Using VASP at the AM05+U level, the mean nearest-neighbour distance, density and minimum direct gap were worked out for 9 crystals of two elements, as the table shows. The column of mean atomic masses derived from the formulas, not from the calculations.

| crystal | structure | mean nearest-neighbour distance (Å) | density (g/cm³) | mean atomic mass (u) | minimum direct gap (eV) |
|---|---|---|---|---|---|
| GeO2 | P4_2/mnm | 1.90 | 6.0 | 34.88 | 1.353 |
| ZrO2 | P4_2/mnm | 2.10 | 5.3 | 41.07 | 3.617 |
| ZnS | R3m | 2.31 | 4.3 | 48.72 | 2.692 |
| SiO2 | P4_2/mnm | 1.77 | 4.2 | 20.03 | 5.409 |
| TiO2 | P4_2/mnm | 1.97 | 4.1 | 26.62 | 2.268 |
| GeO2 | P3_121 | 1.78 | 4.1 | 34.88 | 3.202 |
| Al2O3 | P-4m2 | 1.94 | 3.3 | 20.39 | 0.416 |
| ZrO2 | P3_121 | 1.96 | 2.7 | 41.07 | 4.901 |
| SiO2 | P3_121 | 1.62 | 2.5 | 20.03 | 6.132 |

Among these crystals, ZnS had the largest mean nearest-neighbour distance, at 2.31 Å, and SiO2 (P3_121) the smallest, at 1.62 Å. Broadly, the crystals with the higher mean atomic masses were also those with the larger mean nearest-neighbour distances. The tendency did not hold for GeO2 (P3_121) and Al2O3. Although GeO2 (P3_121) had the higher mean atomic mass, 34.88 u against 20.39 u, its mean nearest-neighbour distance was smaller (1.78 Å against 1.94 Å).